## Crystals of space group C2/m that contain selenium compared by volume per atom, formation energy and density

Using UPET, the volume per atom, formation energy and density of 19 crystals of space group C2/m that contain selenium were calculated with PET-MAD-S 1.6. The results are set out in the table below. The mean atomic mass needs no calculation of this kind, since it follows from the formula alone.

```
crystal      volume per atom (Å³)  formation energy (eV/atom)  density (g/cm³)  mean atomic mass (u)
IrSe2                      19.615                       −0.39              9.9                   117
Sc8TeSe7                   21.005                       −1.76              5.1                    65
Ge7Se5S2                   21.904                       −0.14              5.2                    69
Zn3Te2Se                   22.032                       −0.34              6.7                    88
AlGaSe3                    22.450                       −0.78              4.9                    67
LiNbSe3                    22.701                       −0.95              4.9                    67
Ge6Te3Se2S                 24.103                       −0.06              5.8                    84
Ge8Te4Se3S                 24.216                       −0.06              5.8                    85
Cd6Te3Se2S                 25.009                       −0.52              6.9                   104
Cd3Te2Se                   26.430                       −0.48              7.0                   112
CdHg4Te3Se2                26.646                       −0.17              9.1                   146
Sn7Se5S2                   26.649                       −0.42              5.7                    92
Pb3SeS2                    27.673                       −0.70              7.6                   127
Pb7Se5S2                   28.749                       −0.69              7.9                   136
Sn2Pb3Se5                  28.767                       −0.58              7.2                   125
Rb2CaHfSe4                 29.152                       −1.75              5.0                    88
Hg2Sn2Te3Se                29.219                       −0.21              7.8                   138
Sn8Te4Se3S                 29.544                       −0.34              6.1                   108
Pb8Te7Se                   34.437                       −0.54              7.9                   164
```

The largest volume per atom in the table belongs to Pb8Te7Se, at 34.437 Å³, and the smallest to IrSe2, at 19.615 Å³. Crystals with a higher mean atomic mass mostly have a larger volume per atom as well.

Not every pair fits, however. For IrSe2 and Ge8Te4Se3S the mean atomic mass is 117 u and 85 u, and the volume per atom is 19.615 Å³ and 24.216 Å³, so the higher mean atomic mass here goes with the smaller volume per atom. Another counter-example is provided by CdHg4Te3Se2 and Sn8Te4Se3S. Of the two, CdHg4Te3Se2 has the higher mean atomic mass (146 u against 108 u), but its volume per atom (26.646 Å³) is smaller than that of Sn8Te4Se3S (29.544 Å³). Averaged over the 4 crystals that contain lead, the volume per atom is 29.906 Å³. Over the remaining crystals it is 24.712 Å³. In the series Ge7Se5S2 21.904 Å³, Sn7Se5S2 26.649 Å³, Pb7Se5S2 28.749 Å³, only one element changes, moving down its group, and the volume per atom rises at each step.